### Maximum shift of a host atom and outward shift of the neighbours in point defects in crystals that contain gallium

I ran GFN1-xTB calculations in tblite on 13 point defects in crystals that contain gallium to get their maximum shift of a host atom and outward shift of the neighbours. The table gives the results.

| crystal | crystal structure | defect | max. shift of a host atom (Å) | mean outward shift of neighbours (Å) |
|---|---|---|---|---|
| Al3GaAsP3 | R3m | P vacancy (next to 1 Al and 3 Ga), cell of 31 atoms | 0.77 | -0.3 |
| Ga5As3P2 | I-4m2 | As vacancy (site 1 of 2), cell of 29 atoms | 0.77 | -0.2 |
| Ga8Sb2As3P3 | Pm | P vacancy (site 3 of 3), cell of 31 atoms | 0.65 | -0.4 |
| CaGa4O7 | C2/c | O vacancy (site 4 of 4), cell of 23 atoms | 0.38 | -0.3 |
| AlGa4In3P8 | Pm | Ga-on-In antisite (site 2 of 3), cell of 32 atoms | 0.16 | -0.1 |
| Ga3AlAs4 | Pm | Ga vacancy (site 5 of 6), cell of 31 atoms | 0.16 | -0.1 |
| AlGa2As2P | I-4m2 | Al vacancy, cell of 29 atoms | 0.15 | -0.1 |
| AlGa4As5 | R3m | Ga-on-Al antisite, cell of 40 atoms | 0.08 | 0.1 |
| GaB5As6 | Pmm2 | Ga-on-As antisite (site 3 of 4), cell of 24 atoms | 0.08 | 0.1 |
| Al2GaAsP2 | Imm2 | Ga-on-Al antisite, cell of 30 atoms | 0.07 | 0.1 |
| Al6GaAs6P | Cm | P-on-As antisite (site 6 of 6), cell of 28 atoms | 0.06 | -0.1 |
| AlGa3O6 | R3 | Ga-on-Al antisite, cell of 40 atoms | 0.06 | 0.0 |
| Ga2AsP | R3m | As-on-P antisite, cell of 28 atoms | 0.04 | 0.0 |

Crystals with a larger maximum shift of a host atom mostly have a smaller outward shift of the neighbours, though not without exceptions. Compare the Ga-on-Al antisite in AlGa4As5 with the P-on-As antisite in Al6GaAs6P: the first has the larger maximum shift of a host atom (0.08 Å against 0.06 Å) and still the larger outward shift of the neighbours (0.1 Å against -0.1 Å).